The table gives the surface energy and mean nearest-neighbour distance of 13 films that contain strontium, all of which I computed at the PET-MAD-S 1.6 level using UPET 0.3.1.

```
crystal          crystal structure    film  surface energy (J/m²)  mean nearest-neighbour distance (Å)
SrBrF(100)                  P4/nmm   6.3 Å                  0.601                               2.6719
SrWO4(001)                  I4_1/a  11.8 Å                  0.544                               1.9112
SrMg2(10-10)              P6_3/mmc  11.2 Å                  0.577                               3.3162
SrZrO3(001)                   Pnma  11.5 Å                  1.333                               2.1188
SrAl4(100)                  I4/mmm   8.8 Å                  0.901                               2.8034
SrC2(110)                   I4/mmm  11.6 Å                  0.405                               1.7614
BaSrMg2(010)                    Cm   6.1 Å                  0.435                               3.2350
Sr2ZrTiO6(100)                I4/m   5.6 Å                  1.101                               2.0165
Sr2CuO3(001)                  Immm   6.3 Å                  0.669                               2.1383
SrCaCd4Sb4(010)               C2/m   7.0 Å                  0.592                               2.9277
SrCrO4(001)                 P2_1/c   3.4 Å                  0.413                               1.7778
SrLaBi(100)                 I4/mmm   7.3 Å                  0.698                               3.3879
SrNi2Ge2(100)               I4/mmm   8.4 Å                  1.083                               2.4558
```

In terms of surface energy, SrZrO3(001) (1.333 J/m²) and SrC2(110) (0.405 J/m²) mark the two ends of the set. I find no clear relation between the surface energy and the mean nearest-neighbour distance in this set.